# Computed maximum shift of a host atom, outward shift of the neighbours and density of states near the Fermi level of point defects in crystals that contain tungsten

Using GPAW 26.7.0 with PBEsol, we calculated the maximum shift of a host atom, outward shift of the neighbours and density of states near the Fermi level of 7 point defects in crystals that contain tungsten, and the results are collected in the table.

```
crystal      crystal structure                                                           defect  max. shift of a host atom (Å)  mean outward shift of neighbours (Å)  DOS within 0.4 eV of the Fermi level (states/eV per atom)
W2MoSi3Ge3                  Cm  Ge vacancy (next to 2 Ge, 2 Mo, 3 Si and 3 W), cell of 26 atoms                          0.224                                  -0.1                                                       0.35
Ti2WSi6                   C222                                      W vacancy, cell of 35 atoms                          0.125                                  -0.1                                                       0.34
TaWSi4                    Cmmm                                      W vacancy, cell of 35 atoms                          0.084                                  -0.1                                                       0.34
W2Mo2Si5Ge3                 Pm       Si-on-W antisite (next to 4 Ge and 6 Si), cell of 24 atoms                          0.219                                   0.0                                                       0.33
Al10WMo                   P312                 W-on-Al antisite (site 2 of 5), cell of 36 atoms                          0.045                                   0.0                                                       0.30
WSiC2                     P3m1                        W vacancy (site 2 of 2), cell of 31 atoms                          0.161                                   0.1                                                       0.30
WSi2                    I4/mmm                               Si-on-W antisite, cell of 27 atoms                          0.043                                   0.0                                                       0.23
```

At 0.35 states/eV per atom, the density of states near the Fermi level of the Ge vacancy in W2MoSi3Ge3 is the highest listed. The Si-on-W antisite in WSi2 sits at the other end with 0.23 states/eV per atom. Across the table, outward shift of the neighbours mostly falls as density of states near the Fermi level increases, so a higher density of states near the Fermi level tends to mean a smaller outward shift of the neighbours. The W vacancy in WSiC2 and the Si-on-W antisite in WSi2 run against this tendency: the W vacancy in WSiC2 has the higher density of states near the Fermi level of the two (0.30 states/eV per atom against 0.23 states/eV per atom), yet its outward shift of the neighbours is larger (0.1 Å against 0.0 Å).